This covers 11 chlorine-doped crystals. The density of states near the Fermi level and substitution energy in the table were all obtained from PBE calculations in VASP.

```
crystal    crystal structure                                                              defect  DOS within 0.4 eV of the Fermi level (states/eV per atom)  substitution energy (eV)
Hf2W2C3                 R-3m                                          Cl-doped, cell of 28 atoms                                                       0.48                       3.3
HfTiSbP               P6_3mc                                          Cl-doped, cell of 32 atoms                                                       0.38                       2.0
YB2                   P6/mmm  Cl-doped, −1% biaxial strain in the (0001) plane, cell of 24 atoms                                                       0.27                       1.1
Pd2Te2SeS                 Pm                                          Cl-doped, cell of 24 atoms                                                       0.45                      -0.1
TiNbInC                P-6m2                                          Cl-doped, cell of 32 atoms                                                       0.50                       2.9
Ta3NbC4                 Cmmm                                          Cl-doped, cell of 32 atoms                                                       0.36                       3.1
In2CO                   P3m1                                          Cl-doped, cell of 36 atoms                                                       0.17                       2.1
CoPdO2                  R-3m                                          Cl-doped, cell of 28 atoms                                                       0.40                       3.0
La6In2CO              P4/mmm                                          Cl-doped, cell of 40 atoms                                                       0.68                       3.1
TaNbW2S8                   –                                   Cl-doped, sheet, cell of 36 atoms                                                       0.38                      -0.4
Hf2CN                 P4/mmm                                          Cl-doped, cell of 32 atoms                                                       0.23                       4.1
```

Comparing the substitution energy with the density of states near the Fermi level across the table, there is no clear pattern. Of all the crystals listed, Cl-doped La6In2CO has the highest density of states near the Fermi level and Cl-doped In2CO the lowest density of states near the Fermi level: 0.68 states/eV per atom and 0.17 states/eV per atom, respectively. Defect energies are for neutral defects, with atoms exchanged with the pure elements.